**Point defects in crystals that contain ruthenium compared by maximum shift of a host atom and defect formation energy**

We calculated the maximum shift of a host atom and defect formation energy of 9 point defects in crystals that contain ruthenium with LDA in the unnamed plane-wave code, and the table summarizes the results.

| crystal | crystal structure | defect | max. shift of a host atom (Å) | defect formation energy (eV) |
|---|---|---|---|---|
| CoPd2RuSi8 | P2/m | Si-on-Pd antisite (site 1 of 2), cell of 24 atoms | 0.1 | 2.04 |
| Ru3Mo | P6_3/mmc | Mo vacancy, cell of 23 atoms | 0.1 | 3.69 |
| TaNbRu6 | C2/m | Ru vacancy (next to 1 Nb, 8 Ru and 3 Ta), cell of 31 atoms | 0.1 | 2.52 |
| NiRuSi2 | P2_1 | Ru vacancy, cell of 31 atoms | 0.2 | 2.17 |
| Y2Ru2O7 | Fd-3m | O vacancy (next to 4 Y), cell of 43 atoms | 0.2 | 6.49 |
| EuRu4P12 | Im-3 | Ru-on-P antisite, cell of 34 atoms | 0.2 | 3.31 |
| RuSi | P2_13 | Si-on-Ru antisite, cell of 32 atoms | 0.2 | 0.63 |
| La7PdRuTe2 | Cm | La vacancy (site 1 of 7), cell of 32 atoms | 0.5 | 1.92 |
| Ru3OsB8 | Amm2 | N interstitial, cell of 37 atoms | 0.5 | 2.86 |

In this table there is no clear relation between the defect formation energy and the maximum shift of a host atom. We treat only neutral defects, and the defect energies assume that atoms are exchanged with the pure elements.